## Calculated effective electron mass, band gap and effective hole mass of crystals that contain selenium

The table lists the effective electron mass, band gap and effective hole mass of 7 crystals that contain selenium, calculated with r2SCAN in VASP. The geometry of each crystal was taken from a previous relaxation with rVV10.

| crystal | structure | electron mass (mₑ) | band gap (eV) | hole mass (mₑ) |
|---|---|---|---|---|
| Ge2SnPbSe4 | Pm | 0.37 | 1.0 | 0.438 |
| ScGeSnSbSe2S3 | P3m1 | 0.67 | 0.7 | 1.056 |
| Sc3GeSbSe7 | P3m1 | 1.45 | 1.1 | 1.083 |
| Pb4TeSeS2 | Pm | 0.29 | 0.6 | 0.230 |
| Ge4Se3S | Pm | 0.30 | 1.2 | 0.653 |
| W2Te3Se | P-3m1 | 0.53 | 0.5 | 0.649 |
| Sn4TeSeS2 | Pm | 0.38 | 0.7 | 0.480 |

The effective hole mass ranges from 0.230 mₑ for Pb4TeSeS2 to 1.083 mₑ for Sc3GeSbSe7. On the whole, the effective electron mass and the effective hole mass rise together: where the effective electron mass is larger, the effective hole mass is mostly larger too. Compare Sn4TeSeS2 with Ge4Se3S: the effective electron mass is larger for Sn4TeSeS2 (0.38 mₑ) than for Ge4Se3S (0.30 mₑ), while the effective hole mass of Sn4TeSeS2 (0.480 mₑ) is smaller than that of Ge4Se3S (0.653 mₑ). This is an exception to the tendency. If we take only the 4 crystals that contain germanium, the mean effective hole mass is 0.807 mₑ. The crystals outside this group give a mean of 0.453 mₑ.